## Crystals of space group R-3m that contain sulfur: band gaps

Here are band gaps for 8 crystals of space group R-3m that contain sulfur. None of these are measured. They were calculated with PBE in FLEUR. The atomic positions and cells were first relaxed with r2SCAN. Unlike the other columns, the mean atomic mass is not computed. The formula gives it. Keep in mind that PBE usually gives band gaps smaller than the measured values.

```
crystal  mean atomic mass (u)  band gap (eV)
InTlS2                  95.83          0.665
In2TeS                  97.32          0.000
Rb4TeS                  83.59          1.794
TlBiS2                 119.37          0.485
MgCdS2                  50.21          1.406
KInS2                   54.51          1.968
YTlS2                   89.35          1.512
Pb4Se3S                137.22          0.382
```

Crystals with a larger band gap mostly have a lower mean atomic mass. Rb4TeS and MgCdS2 are one exception. The band gap of Rb4TeS is larger (1.794 eV against 1.406 eV). But its mean atomic mass is higher (83.59 u against 50.21 u). The band gap ranges from 0.000 eV for In2TeS to 1.968 eV for KInS2.